**Crystals of space group C2: calculated mean nearest-neighbour distance, band gap and density**

This table collects calculated mean nearest-neighbour distance, band gap and density for 14 crystals of space group C2, obtained with PBE in VASP.

```
crystal	mean nearest-neighbour distance (Å)	band gap (eV)	density (g/cm³)
Si2Te3S	2.36	1.2	4.008
Si2TeO3	1.78	2.7	3.203
Nb4AsP3	2.55	0.0	6.830
ScAlN2	2.08	0.9	4.111
Zr2HfTiSi4O16	1.74	2.4	5.490
B3BiO6	1.46	3.9	4.522
Sc6TaNbO14	2.03	3.1	4.846
VCo2Ni2Mo	2.52	0.0	8.970
Li4Al3GaO8	1.83	4.2	2.905
Ti2SnO6	1.84	3.5	2.886
Zr6NbGeO16	1.99	0.0	5.888
Li4Cd2SiGeO8	1.84	2.6	4.005
TiCoSi3Ge	2.54	0.0	5.357
Ta2WSi4Ge2	2.58	0.0	9.947
```

Ta2WSi4Ge2 has the largest mean nearest-neighbour distance in the set, 2.58 Å, while B3BiO6 has the smallest mean nearest-neighbour distance, 1.46 Å. Crystals with a larger band gap tend to have a smaller mean nearest-neighbour distance. Ti2SnO6 has a larger band gap than Zr2HfTiSi4O16, 3.5 eV against 2.4 eV. Its mean nearest-neighbour distance is nevertheless larger, 1.84 Å against 1.74 Å. A calculated result does not prove that a crystal can be made. Some of the crystals in this set exist only on paper.